## Calculated change in volume per atom and distance to the site's neighbours: point defects in crystals that contain platinum

The table lists change in volume per atom and distance to the site's neighbours for 9 point defects in crystals that contain platinum. All values were calculated with r2SCAN in the unnamed code.

```json
[
  {"crystal": "PtIrMo6", "crystal structure": "Pm-3", "defect": "Pb-doped, cell of 32 atoms", "change in volume (%)": 1.3, "mean distance to neighbours (Å)": 2.86},
  {"crystal": "MgPt5P", "crystal structure": "P4/mmm", "defect": "S-doped, cell of 28 atoms", "change in volume (%)": 0.3, "mean distance to neighbours (Å)": 2.46},
  {"crystal": "Nb3Pt", "crystal structure": "Pm-3n", "defect": "Hf-doped, cell of 32 atoms", "change in volume (%)": 0.5, "mean distance to neighbours (Å)": 3.03},
  {"crystal": "SrPtSb", "crystal structure": "P-6m2", "defect": "25% Sn, +0.75% biaxial strain in the (0001) plane", "change in volume (%)": -0.4, "mean distance to neighbours (Å)": 2.61},
  {"crystal": "CoPt", "crystal structure": "P4/mmm", "defect": "Ru-doped, cell of 32 atoms", "change in volume (%)": 0.9, "mean distance to neighbours (Å)": 2.69},
  {"crystal": "Pt2Sn3", "crystal structure": "P6_3/mmc", "defect": "4.17% Ga", "change in volume (%)": -0.9, "mean distance to neighbours (Å)": 2.99},
  {"crystal": "PtIrSi2", "crystal structure": "Pmn2_1", "defect": "12.5% Ru", "change in volume (%)": -0.3, "mean distance to neighbours (Å)": 2.64},
  {"crystal": "SrGa2NiPt", "crystal structure": "P4/nmm", "defect": "Cu-doped, cell of 30 atoms", "change in volume (%)": 0.5, "mean distance to neighbours (Å)": 2.46},
  {"crystal": "AlPt3", "crystal structure": "I4/mcm", "defect": "Si-doped, cell of 32 atoms", "change in volume (%)": 0.0, "mean distance to neighbours (Å)": 2.75}
]
```

The change in volume per atom ranges from -0.9 % for Pt2Sn3 with 4.17% Ga to 1.3 % for Pb-doped PtIrMo6. No clear link between the distance to the site's neighbours and the change in volume per atom appears in these data.